**Crystals of space group I-4: calculated volume per atom, longitudinal speed of sound and minimum optical phonon frequency**

Using UPET, I obtained the volume per atom, longitudinal speed of sound and minimum optical phonon frequency of 7 crystals of space group I-4 at the PET-OMAD-S level. These calculated values are listed in the table.

| crystal | volume per atom (Å³) | longitudinal speed of sound (km/s) | min. optical phonon at Γ (cm⁻¹) |
|---|---|---|---|
| Al2CdTe4 | 31.6 | 3.22 | 51 |
| CaAl2Se4 | 25.3 | 3.42 | 77 |
| Al2CdSe4 | 25.3 | 3.71 | 63 |
| HgAl2Se4 | 25.3 | 3.39 | 48 |
| GaAgSiSe4 | 24.6 | 3.42 | 49 |
| Al2CdS4 | 22.1 | 4.74 | 86 |
| SnSiO4 | 17.8 | 3.53 | 132 |

On the whole, the longitudinal speed of sound rises with the minimum optical phonon frequency: where the minimum optical phonon frequency is higher, the longitudinal speed of sound is mostly higher too. The trend breaks down for Al2CdTe4 relative to HgAl2Se4. Its minimum optical phonon frequency is higher, at 51 cm⁻¹ against 48 cm⁻¹, but its longitudinal speed of sound is lower, at 3.22 km/s against 3.39 km/s.